The table below gives the mean nearest-neighbour distance and minimum optical phonon frequency of 10 crystals of space group P4/mmm. All values were obtained from PET-OMat-S+D3(BJ) calculations carried out in UPET.

```
crystal     mean nearest-neighbour distance (Å)  min. optical phonon at Γ (cm⁻¹)
YSc2AlN4                                   2.09                          −198.55
Sc2AlInN4                                  2.10                           −73.18
CsKPb2Cl6                                  3.04                           −55.32
Rb3HI2                                     3.28                           −44.17
CsRbPb2Br6                                 3.19                           −28.17
Rb2SnPbBr6                                 3.15                           −26.02
K2CuCl4                                    2.54                            67.11
Ba2ZrSnO6                                  2.26                            87.93
K2NiCl4                                    2.48                            98.98
MgZnO2                                     2.12                           186.07
```

Values of the minimum optical phonon frequency range from −198.55 cm⁻¹ for YSc2AlN4 to 186.07 cm⁻¹ for MgZnO2. For the crystals in the table, the minimum optical phonon frequency and the mean nearest-neighbour distance appear to be unrelated. Where a phonon frequency appears as negative in the table, it corresponds to an imaginary frequency. Such modes imply that the structure, as given, is not stable. Not all of the crystals listed need be obtainable in practice. Calculations such as these do not address that question, and some of the structures exist only on paper.